# Results for crystals of space group R3m: formation energy, density and volume per atom

For 7 crystals of space group R3m, the formation energy, density and volume per atom given here were obtained from calculations with LDA, performed in CP2K. The mean atomic mass given in the table is not a result of the calculations. It follows directly from the chemical formula.

\begin{tabular}{lrrrr}
\hline
crystal & formation energy (eV/atom) & density (g/cm³) & mean atomic mass (u) & volume per atom (Å³) \\
\hline
Si8Ge5C & 0.2015 & 3.8 & 42.85 & 18.937 \\
Ga4InSbP4 & -0.2711 & 4.8 & 63.94 & 22.288 \\
Mg4SnTe4Se & -0.7310 & 5.2 & 80.53 & 25.820 \\
In5As4N & -0.0635 & 5.9 & 88.78 & 24.989 \\
ScBiSb2Te6 & -0.4173 & 6.8 & 126.31 & 31.038 \\
GaBiSb2Te6 & -0.1427 & 7.1 & 128.78 & 30.226 \\
InTlTe3 & -0.1718 & 7.8 & 140.40 & 29.770 \\
\hline
\end{tabular}

Of all the entries, ScBiSb2Te6 shows the largest volume per atom (31.038 Å³), while Si8Ge5C shows the smallest volume per atom (18.937 Å³). In general, the volume per atom tends to be larger where the mean atomic mass is higher. A counterexample is provided by InTlTe3 and ScBiSb2Te6. With a mean atomic mass of 140.40 u, InTlTe3 exceeds the 126.31 u of ScBiSb2Te6 in this respect, yet its volume per atom is smaller: 29.770 Å³, as opposed to 31.038 Å³ for ScBiSb2Te6. On average, the volume per atom is 29.213 Å³ for the 4 crystals that contain tellurium and 22.071 Å³ for the others. It is known that LDA commonly underestimates volumes by a small margin and correspondingly overestimates densities.